**Table of bulk modulus, Fermi velocity, lattice parameter a and density of states near the Fermi level for crystals with the Heusler structure that contain palladium**

The table lists 6 crystals with the Heusler structure that contain palladium. For each, it gives the bulk modulus, Fermi velocity, lattice parameter a and density of states near the Fermi level. All values were calculated with LDA in Quantum ESPRESSO 7.5.

| crystal | bulk modulus (GPa) | mean Fermi velocity (×10⁵ m/s) | a (Å) | DOS within 0.2 eV of the Fermi level (states/eV per atom) |
|---|---|---|---|---|
| LiPd2Ge | 157.30 | 7.26 | 5.929 | 0.44 |
| ScGaPd2 | 161.62 | 6.26 | 6.229 | 0.48 |
| YPd2Sn | 136.99 | 5.07 | 6.630 | 0.50 |
| ScPd2Sn | 155.98 | 4.89 | 6.430 | 0.48 |
| HfInPd2 | 179.33 | 4.63 | 6.441 | 0.57 |
| HfGaPd2 | 189.41 | 4.50 | 6.283 | 0.56 |

The lattice parameter a and the density of states near the Fermi level tend to rise together. A larger lattice parameter a usually comes with a higher density of states near the Fermi level. Some crystals may not follow. YPd2Sn and HfInPd2 break this trend. YPd2Sn has the larger lattice parameter a of the two, 6.630 Å against 6.441 Å. Yet its density of states near the Fermi level is lower: 0.50 states/eV per atom against 0.57 states/eV per atom. The top value of the lattice parameter a belongs to YPd2Sn: 6.630 Å. The bottom value belongs to LiPd2Ge: 5.929 Å.